For 14 point defects in crystals that contain niobium, defect formation energy and density of states near the Fermi level were computed with PBEsol, using VASP, and are collected below.

| crystal | crystal structure | defect | defect formation energy (eV) | DOS within 0.4 eV of the Fermi level (states/eV per atom) |
|---|---|---|---|---|
| HfTa2NbC4 | I4/mmm | Hf vacancy, cell of 31 atoms | 6.115 | 0.270 |
| Nb2C | CdI2 type | Nb vacancy, −1% biaxial strain in the (0001) plane, cell of 26 atoms | 5.021 | 0.562 |
| TaNb2N3 | Amm2 | N vacancy (next to 2 Nb and 4 Ta), cell of 29 atoms | 4.915 | 0.220 |
| TaNbC2 | Pmm2 | Nb vacancy, cell of 31 atoms | 4.445 | 0.574 |
| NbSi2C3 | P3m1 | C-on-Si antisite (site 1 of 2), cell of 24 atoms | 3.671 | 0.290 |
| Nb2CN | R-3m | B interstitial, cell of 29 atoms | 3.296 | 0.370 |
| Ti7NbN8 | C2/m | N vacancy (site 3 of 4), cell of 31 atoms | 2.657 | 0.416 |
| Nb4BP2C | P-3m1 | C-on-P antisite, cell of 32 atoms | 2.493 | 0.261 |
| Ti4NbN5 | R-3m | N vacancy (site 1 of 3), cell of 39 atoms | 2.216 | 0.418 |
| NbSiC2 | R3m | Si-on-C antisite (next to 3 Nb and 1 Si), cell of 28 atoms | 1.919 | 0.376 |
| NbCo4W | F-43m | W-on-Nb antisite, cell of 24 atoms | 0.366 | 1.557 |
| NbW4 | I4/mmm | W-on-Nb antisite, cell of 25 atoms | 0.257 | 0.413 |
| TaNbAl6 | Cmmm | Nb-on-Ta antisite, cell of 32 atoms | −0.434 | 0.163 |
| TaNbAsP | Cm | P-on-As antisite (next to 2 Nb and 4 Ta), cell of 24 atoms | −0.756 | 0.218 |

Plotted against each other, defect formation energy and density of states near the Fermi level scatter without a clear trend in this set. The highest density of states near the Fermi level in the table belongs to the W-on-Nb antisite in NbCo4W (1.557 states/eV per atom), the lowest density of states near the Fermi level to the Nb-on-Ta antisite in TaNbAl6 (0.163 states/eV per atom).

All defects are taken as neutral. Energies refer to atoms exchanged with the pure elements.